**Films with (010) faces: ionisation energy, electron affinity and band gap**

For 12 films with (010) faces we calculated the ionisation energy, electron affinity and band gap with LDA, running CP2K, and the results are summarised below. The geometries used here come from an earlier relaxation with PBEsol.

| crystal | crystal structure | film | ionisation energy (eV) | electron affinity (eV) | band gap (eV) |
|---|---|---|---|---|---|
| Al4Sb3As(010) | Cm | 10.7 Å | 5.1 | 4.6 | 0.520 |
| Y2Sc2InN5(010) | Immm | 9.3 Å | 4.1 | 3.4 | 0.643 |
| GaAlAs2(010) | Cm | 10.1 Å | 5.2 | 4.4 | 0.734 |
| Si4GeSn(010) | Imm2 | 8.0 Å, H-capped | 4.4 | 3.5 | 0.901 |
| Ge3TeSeS(010) | Cm | 4.0 Å | 5.0 | 4.0 | 0.990 |
| Sc2InN3(010) | Immm | 9.1 Å | 4.5 | 3.4 | 1.102 |
| Ga4SbAsP2(010) | Cm | 4.0 Å | 5.4 | 3.9 | 1.504 |
| Al2In2As3P(010) | Cm | 4.1 Å | 5.5 | 3.8 | 1.735 |
| Ga3AlN4(010) | Cm | 7.9 Å | 6.1 | 4.2 | 1.935 |
| Ti2N2O(010) | Cmc2_1 | 12.0 Å | 4.8 | 2.9 | 1.974 |
| TiO2(010) | P2_1/c | 4.9 Å | 7.0 | 4.2 | 2.777 |
| La2MgTiO6(010) | P2_1/c | 8.4 Å | 6.2 | 3.2 | 3.000 |

In most cases a crystal with a higher ionisation energy also has a larger band gap. Compare Al4Sb3As(010) and Si4GeSn(010): 5.1 eV against 4.4 eV for the ionisation energy, but 0.520 eV against 0.901 eV for the band gap, so the band gap of Al4Sb3As(010) is smaller despite its higher ionisation energy.

A second case of this kind involves GaAlAs2(010) and Sc2InN3(010): with an ionisation energy of 5.2 eV against 4.5 eV, GaAlAs2(010) has the higher ionisation energy of the two, but a band gap of 0.734 eV, which is smaller than the 1.102 eV found for Sc2InN3(010). Of the crystals listed, 3 contain oxygen. Their mean band gap is 2.584 eV, compared with 1.118 eV for the rest.